The band gap, density of states near the Fermi level and surface energy of films with (010) faces, as calculated

The table lists band gap, density of states near the Fermi level and surface energy for 13 films with (010) faces. I calculated every value with r2SCAN, running GPAW.

| crystal | crystal structure | film | band gap (eV) | DOS within 0.2 eV of the Fermi level (states/eV per atom) | surface energy (J/m²) |
|---|---|---|---|---|---|
| TaAsO(010) | P2_1/c | 11.3 Å | 0.00 | 0.23 | 0.870 |
| Ta5NbC3N3(010) | Amm2 | 4.5 Å | 0.00 | 0.98 | 3.535 |
| W5Mo(010) | Cmmm | 8.9 Å | 0.00 | 0.62 | 3.410 |
| Hf4NbC3N2(010) | Imm2 | 9.0 Å | 0.00 | 0.23 | 1.700 |
| WMo(010) | Cmme | 4.5 Å | 0.00 | 0.96 | 3.097 |
| ZrWSi2(010) | Pmc2_1 | 10.0 Å | 0.00 | 0.48 | 1.884 |
| TiPtGe2(010) | Pmc2_1 | 12.9 Å | 0.00 | 0.57 | 1.410 |
| TiTaAl3Co(010) | Amm2 | 7.3 Å | 0.00 | 0.57 | 2.153 |
| W3MoSi8(010) | Cmmm | 3.9 Å | 0.00 | 0.98 | 2.526 |
| Cu2GeSe3(010) | Imm2 | 17.5 Å | 0.00 | 0.11 | 0.324 |
| TiSi(010) | Cmmm | 12.4 Å | 0.00 | 0.63 | 1.181 |
| BaN2(010) | C2/c | 4.4 Å | 0.00 | 0.55 | 0.715 |
| Zr2HfN3(010) | Immm | 9.1 Å | 0.00 | 0.42 | 1.671 |

The highest surface energy belongs to Ta5NbC3N3(010) (3.535 J/m²), while Cu2GeSe3(010) has the lowest (0.324 J/m²). Broadly speaking, a crystal with a higher surface energy also has a higher density of states near the Fermi level, but the pattern is not strict. ZrWSi2(010) doesn't follow this. Its surface energy is higher than that of TiSi(010) (1.884 J/m² against 1.181 J/m²), yet its density of states near the Fermi level, 0.48 states/eV per atom, is lower than the 0.63 states/eV per atom of TiSi(010).